**Films with (100) faces that contain silver: surface energy and mean nearest-neighbour distance**

Listed below are the surface energy and mean nearest-neighbour distance of 18 films with (100) faces that contain silver. The numbers come from calculations with PET-OMat-S as the method and UPET as the code.

| crystal | crystal structure | film | surface energy (J/m²) | mean nearest-neighbour distance (Å) |
|---|---|---|---|---|
| Ag2IBr(100) | P4/nmm | 6.4 Å | 0.10 | 2.620 |
| Ag3AsS4(100) | Pmn2_1 | 11.6 Å | 0.21 | 2.322 |
| AlAgHg2S4(100) | I-42m | 8.6 Å | 0.28 | 2.338 |
| Na4AgCl5(100) | Immm | 6.0 Å | 0.32 | 2.762 |
| BeAg2SnSe4(100) | I-4 | 14.7 Å | 0.55 | 2.395 |
| SrNiAgAs2(100) | I-4m2 | 4.3 Å | 0.56 | 2.560 |
| InAg3(100) | C2/m | 10.1 Å | 0.56 | 2.927 |
| Al3Cu2Ag(100) | C2 | 6.8 Å | 0.61 | 2.623 |
| BaAg2Ge2(100) | I4/mmm | 4.6 Å | 0.65 | 2.733 |
| CoAgSn2(100) | Pmn2_1 | 5.8 Å | 0.70 | 2.533 |
| SrCoAgAs2(100) | P4/nmm | 6.5 Å | 0.76 | 2.586 |
| InNiAg(100) | I4mm | 7.9 Å | 1.00 | 2.642 |
| AlCoAg(100) | I4mm | 5.8 Å | 1.46 | 2.457 |
| ZrAg(100) | P4/nmm | 6.9 Å | 1.53 | 2.910 |
| HfTiAg(100) | I4mm | 4.6 Å | 1.71 | 2.767 |
| Hf2Ag(100) | I4/mmm | 4.8 Å | 1.78 | 2.926 |
| Co2Cu4Ag(100) | C2/m | 15.8 Å | 1.81 | 2.466 |
| CoAgIr(100) | Imm2 | 6.7 Å | 1.90 | 2.528 |

The mean nearest-neighbour distance spans from 2.322 Å for Ag3AsS4(100) to 2.927 Å for InAg3(100). Sorting by surface energy does not put the mean nearest-neighbour distance values into any recognisable order.